**Elastic constant C33, Young's modulus, elastic constant C11 and elastic constant C13: values for crystals of space group P4/mmm**

The table below gives the elastic constant C33, Young's modulus, elastic constant C11 and elastic constant C13 of 10 crystals of space group P4/mmm, all calculated with MACE-MPA-0 in MACE.

| crystal | C33 (GPa) | Young's modulus (GPa) | C11 (GPa) | C13 (GPa) |
|---|---|---|---|---|
| MoTe3O12 | 428.7 | 242.5 | 433.0 | 10.3 |
| KLaTa2O6 | 365.7 | 179.4 | 345.5 | 112.5 |
| GaInN2 | 301.1 | 265.7 | 335.0 | 133.8 |
| CeTiSO2 | 251.1 | 130.4 | 274.7 | 77.6 |
| Mn6Zn2BN | 262.6 | 195.1 | 257.4 | 80.8 |
| ZrAlSiC | 175.3 | 95.8 | 210.7 | 42.1 |
| RbRu2BiO6 | 311.1 | 156.6 | 206.2 | 136.4 |
| Al2Co9Ge | 201.0 | 147.7 | 194.6 | 159.6 |
| BaAl2SnO6 | 280.0 | 102.8 | 193.7 | 112.8 |
| LiInSe | 95.7 | 19.3 | 36.5 | 1.5 |

Of the crystals listed, GaInN2 has the highest Young's modulus, at 265.7 GPa, and LiInSe the lowest, at 19.3 GPa. On the whole, the Young's modulus is higher where the elastic constant C11 is higher. Compared with RbRu2BiO6, CeTiSO2 has the higher elastic constant C11 (274.7 GPa against 206.2 GPa) and yet the lower Young's modulus (130.4 GPa against 156.6 GPa). A further exception is found in ZrAlSiC and Al2Co9Ge. Although the elastic constant C11 of ZrAlSiC is higher, at 210.7 GPa compared with 194.6 GPa, its Young's modulus (95.8 GPa) is lower than that of Al2Co9Ge (147.7 GPa).